Films that contain zinc: band gap, surface energy and mean nearest-neighbour distance

Each row is one of 6 films that contain zinc. The columns give the band gap, surface energy and mean nearest-neighbour distance. These are calculated values, obtained with PBEsol in CP2K.

| crystal | crystal structure | film | band gap (eV) | surface energy (J/m²) | mean nearest-neighbour distance (Å) |
|---|---|---|---|---|---|
| Zn2PdPt(010) | Cmcm | 8.1 Å | 0.00 | 1.8 | 2.60 |
| ZnO(110) | P4_2/mnm | 17.6 Å | 0.83 | 1.0 | 1.93 |
| ZnCdO2(010) | Pmc2_1 | 6.0 Å | 1.04 | 0.8 | 1.97 |
| ZnGeN2(100) | Pna2_1 | 8.1 Å | 1.08 | 1.7 | 1.85 |
| ZnSiN2(100) | Pna2_1 | 10.5 Å | 2.05 | 2.1 | 1.77 |
| ZnMoO4(110) | P2/c | 10.8 Å | 2.18 | 0.7 | 1.83 |

ZnMoO4(110) has the largest band gap in the table, 2.18 eV. Zn2PdPt(010) has the smallest band gap, 0.00 eV. As a rule of thumb, a larger band gap comes with a smaller mean nearest-neighbour distance in this table. Some crystals do not follow it. Compare ZnCdO2(010) and ZnO(110). ZnCdO2(010) has the larger band gap, 1.04 eV against 0.83 eV. But its mean nearest-neighbour distance is larger, 1.97 Å against 1.93 Å.